## Longitudinal speed of sound, density, Debye temperature and Poisson's ratio calculated for crystals that contain aluminium

Calculated values of longitudinal speed of sound, density, Debye temperature and Poisson's ratio are given below for 6 crystals that contain aluminium. All were obtained with PBE using GPAW.

```
crystal	structure	longitudinal speed of sound (km/s)	density (g/cm³)	elastic Debye temperature (K)	Poisson's ratio
Li2AlGaGe2	R3m	5.416	3.9	422.8	0.17
ScAl3N4	Pm-3m	10.898	4.0	1056.0	0.18
AlBAs2	P-4m2	6.374	4.2	475.1	0.22
AlGaIn2As4	P-42m	4.442	4.9	279.9	0.26
Al3NiCu2	P-3m1	5.955	5.7	424.2	0.33
NbAl	Cmmm	6.359	5.9	446.4	0.29
```

The Poisson's ratio is mostly higher where the density is higher. This tendency is not followed by NbAl and Al3NiCu2. Although NbAl has the higher density (5.9 g/cm³ against 5.7 g/cm³), its Poisson's ratio is lower (0.29 against 0.33). The highest density in the table is found for NbAl (5.9 g/cm³), the lowest for Li2AlGaGe2 (3.9 g/cm³).